Computed volume per atom, density and formation energy for crystals of three elements

For this sheet I ran PBE calculations in VASP on 10 crystals of three elements. The table gives the resulting volume per atom, density and formation energy. Unlike the other columns, the mean atomic mass comes from the formula and not from any calculation.

| crystal | structure | mean atomic mass (u) | volume per atom (Å³) | density (g/cm³) | formation energy (eV/atom) |
|---|---|---|---|---|---|
| MnNiO2 | P4/mmm | 36.41 | 10.00 | 6.0 | -0.956 |
| TiGeO4 | Pnc2 | 30.75 | 10.03 | 5.1 | -2.302 |
| GaCu6Sn | P-3m1 | 71.21 | 13.69 | 8.6 | -0.034 |
| AgPtRu3 | R3m | 121.23 | 14.91 | 13.5 | 0.224 |
| TiWSi2 | P-6m2 | 71.97 | 14.99 | 8.0 | -0.276 |
| Nb3Zn4W3 | Amm2 | 109.18 | 15.76 | 11.5 | 0.176 |
| Nb2AgRu3 | R-3m | 99.48 | 16.13 | 10.2 | 0.270 |
| Mg5AlIn | C2/m | 37.62 | 22.43 | 2.8 | -0.036 |
| In2Ag3Sn2 | C2/m | 112.95 | 22.92 | 8.2 | 0.031 |
| HfSnS4 | I2_12_12_1 | 70.91 | 25.29 | 4.7 | -0.807 |

- In this table AgPtRu3 has the highest density, 13.5 g/cm³, and Mg5AlIn the lowest, 2.8 g/cm³.
- Crystals with a higher mean atomic mass mostly have a higher density as well.
- Not every pair follows this. For Mg5AlIn the mean atomic mass is 37.62 u and for TiGeO4 it is 30.75 u, so Mg5AlIn has the higher mean atomic mass, yet the density of Mg5AlIn, 2.8 g/cm³, is lower than that of TiGeO4, 5.1 g/cm³.
- The volume per atom explains this. For Mg5AlIn it is 22.43 Å³, for TiGeO4 only 10.03 Å³, which outweighs the heavier atoms of Mg5AlIn and makes Mg5AlIn the less dense crystal.
- I average the density separately: 10.6 g/cm³ for the 3 crystals that contain silver, and 6.7 g/cm³ for the rest.

Measured volumes are usually slightly smaller than those from PBE, and measured densities correspondingly slightly higher.